The following table reports the shear modulus, mean nearest-neighbour distance and elastic constant C33 of 10 crystals that contain copper. All values were computed at the PET-MAD-S 1.6 level with UPET 0.3.1.

| crystal | structure | shear modulus (GPa) | mean nearest-neighbour distance (Å) | C33 (GPa) |
|---|---|---|---|---|
| CuAu2Sn3 | P-3m1 | 23.36 | 2.717 | 148.22 |
| AlCuAu2 | I-4m2 | 22.50 | 2.710 | 190.14 |
| AlCu | NiAs type | 53.41 | 2.570 | 218.74 |
| ZnCu6 | R-3m | 49.93 | 2.534 | 232.18 |
| Al6CuPt2 | P-3m1 | 43.12 | 2.527 | 187.69 |
| YVCu2Si4 | P4mm | 71.12 | 2.501 | 182.49 |
| HfZnCu2Se4 | I-42m | 14.89 | 2.439 | 78.14 |
| Cu3AsS4 | I-42m | 32.55 | 2.272 | 105.24 |
| Cu2HgSiS4 | I-4 | 25.48 | 2.245 | 96.07 |
| Cu2HgSiS4 | I-42m | 28.15 | 2.241 | 90.49 |

Among the crystals considered, ZnCu6 has the highest elastic constant C33 (232.18 GPa) and HfZnCu2Se4 the lowest (78.14 GPa). For most of the crystals, a higher elastic constant C33 goes together with a larger mean nearest-neighbour distance. An exception is ZnCu6: its elastic constant C33 (232.18 GPa) is higher than that of CuAu2Sn3 (148.22 GPa), yet its mean nearest-neighbour distance (2.534 Å) is smaller than that of CuAu2Sn3 (2.717 Å).